Crystals that contain zinc compared by density of states near the Fermi level and mean nearest-neighbour distance

For 12 crystals that contain zinc, the density of states near the Fermi level and mean nearest-neighbour distance below were calculated with r2SCAN in VASP 6.6.1.

| crystal | DOS within 0.2 eV of the Fermi level (states/eV per atom) | mean nearest-neighbour distance (Å) |
|---|---|---|
| ZnCdTe2 (P4/mmm) | 0.42 | 2.9638 |
| ZnTe (NiAs type) | 0.27 | 2.8721 |
| ZnAu2 (cubic Laves) | 0.33 | 2.8713 |
| ZnPbSeS (P4/mmm) | 0.18 | 2.8175 |
| ScTaZnPt (P4mm) | 0.64 | 2.7874 |
| CaZn2 (P6/mmm) | 0.62 | 2.7701 |
| NbZn3 (Cu3Au type) | 0.33 | 2.7652 |
| ZnCu (Fd-3m) | 0.24 | 2.5341 |
| Zn3AlAs2P (P-6m2) | 0.25 | 2.4475 |
| Zn4CuO5 (I-4m2) | 0.21 | 1.9676 |
| Zn2CuGeO4 (R3m) | 0.42 | 1.9548 |
| Zn3CuO4 (Cm) | 0.51 | 1.9514 |

The highest density of states near the Fermi level belongs to ScTaZnPt, the lowest to ZnPbSeS. Knowing the mean nearest-neighbour distance of a crystal in this table says little about its density of states near the Fermi level. CaZn2 and NbZn3 have nearly the same mean nearest-neighbour distance (2.7701 Å and 2.7652 Å) but clearly different density of states near the Fermi level: 0.62 states/eV per atom against 0.33 states/eV per atom.